### Maximum atomic spin moment and volume per atom of crystals of space group Imma

Each of the 13 crystals of space group Imma below appears with its maximum atomic spin moment and volume per atom. The values come from calculations with PBE in VASP 6.6.1.

```
crystal    max. spin moment of an atom (μB)  volume per atom (Å³)
LaNi3B                                 0.00                  14.5
YCo3Si2                                0.00                  13.6
YMn2Al2                                0.00                  16.6
AlCo                                   0.00                  12.1
ZrNbMn                                 0.51                  17.3
CoCu4Au5                               1.73                  15.0
Y3Fe5Ge                                2.34                  17.7
LuFePt                                 2.43                  17.1
Fe3Co2Pt                               2.81                  12.4
NaCr2Pd3                               3.43                  18.2
MnFeNi5Pt                              3.44                  12.0
LiNbFeO4                               3.62                  11.5
VMnCoS4                                3.75                  17.1
```

LiNbFeO4 has the smallest volume per atom of the set and NaCr2Pd3 the largest, with 11.5 Å³ and 18.2 Å³. The volume per atom varies from crystal to crystal without any evident link to the maximum atomic spin moment. For NaCr2Pd3 the maximum atomic spin moment is 3.43 μB and for MnFeNi5Pt it is 3.44 μB, almost the same, but the volume per atom reaches 18.2 Å³ and 12.0 Å³ respectively.